For 10 crystals of space group R3m that contain sulfur the elastic constant C33, minimum optical phonon frequency, formation energy and density were computed with PET-OMat-S+D3(BJ), using UPET 0.3.1, and the results are listed below.

| crystal | C33 (GPa) | min. optical phonon at Γ (cm⁻¹) | formation energy (eV/atom) | density (g/cm³) |
|---|---|---|---|---|
| K4PbCS | 17.7 | 25.2 | 0.01 | 2.77 |
| CdSnS2 | 23.3 | 23.7 | -0.39 | 4.48 |
| ZnCd3SeS3 | 98.2 | 47.0 | -0.68 | 4.90 |
| Zn5Te3S2 | 105.9 | 29.0 | -0.51 | 5.22 |
| BiSb3S6 | 40.5 | 21.3 | -0.37 | 5.25 |
| In4Se3S | 32.0 | 14.7 | -0.51 | 5.31 |
| InBiS3 | 43.1 | 45.6 | -0.56 | 5.89 |
| MoTeS | 95.8 | 159.1 | -0.60 | 6.95 |
| Hg7Se2S5 | 85.1 | 15.0 | -0.18 | 7.59 |
| Hg5TeSe2S2 | 78.9 | 14.7 | -0.14 | 7.71 |

Splitting the table helps here: the 3 crystals that contain tellurium average 67.6 cm⁻¹ in minimum optical phonon frequency, the others 27.5 cm⁻¹. If you compare formation energies and minimum optical phonon frequencies, the crystals with the higher formation energies mostly have the lower minimum optical phonon frequencies. K4PbCS and In4Se3S are a case where the trend breaks. Although K4PbCS has the higher formation energy, at 0.01 eV/atom versus -0.51 eV/atom, its minimum optical phonon frequency is higher, at 25.2 cm⁻¹ versus 14.7 cm⁻¹. Calculations of this kind do not tell us whether all of these crystals can actually be made, and some of them exist only on paper.